## Calculated change in volume per atom and distance to the site's neighbours of point defects in crystals that contain silicon

Each of the 13 point defects in crystals that contain silicon below is given with its change in volume per atom and distance to the site's neighbours. These were calculated with SevenNet-l3i5 in SevenNet.

| crystal | crystal structure | defect | change in volume (%) | mean distance to neighbours (Å) |
|---|---|---|---|---|
| SiO2 | rutile | N-doped, cell of 24 atoms | 1.6 | 1.735 |
| WSi2 | I4/mmm | 5.56% Ga | 0.9 | 2.652 |
| MgSiO3 | Cmcm | Ga-doped, cell of 30 atoms | 3.5 | 1.976 |
| SiSnC2 | P6_3mc | 25% Bi | 2.8 | 2.307 |
| Si3Ge2Sn2C3 | R3m | Bi-doped, cell of 40 atoms | 1.1 | 2.296 |
| WMoSi4 | C2/m | 16.7% Fe | -1.1 | 2.591 |
| Si3Ge3N8 | P-6 | Al-doped, cell of 28 atoms | 0.5 | 1.857 |
| Ni2SiGe | P2_1/m | 12.5% Co | -0.4 | 2.525 |
| TiPdPt2Si4 | Pm | 6.25% Sb | 2.0 | 2.763 |
| Si7SnC8 | R3m | 4.76% Ga | 0.8 | 2.047 |
| SiGeO4 | Cmmm | 25% Ga, −2.25% biaxial strain in the (001) plane | 0.8 | 1.925 |
| Si3Sn2C | P3m1 | Co-doped, cell of 24 atoms | -1.6 | 2.370 |
| SiSn3O8 | R-3 | N-doped, cell of 24 atoms | 0.6 | 2.007 |

The change in volume per atom is largest for Ga-doped MgSiO3 (3.5 %) and smallest for Co-doped Si3Sn2C (-1.6 %). The distance to the site's neighbours does not follow the change in volume per atom in any clear way.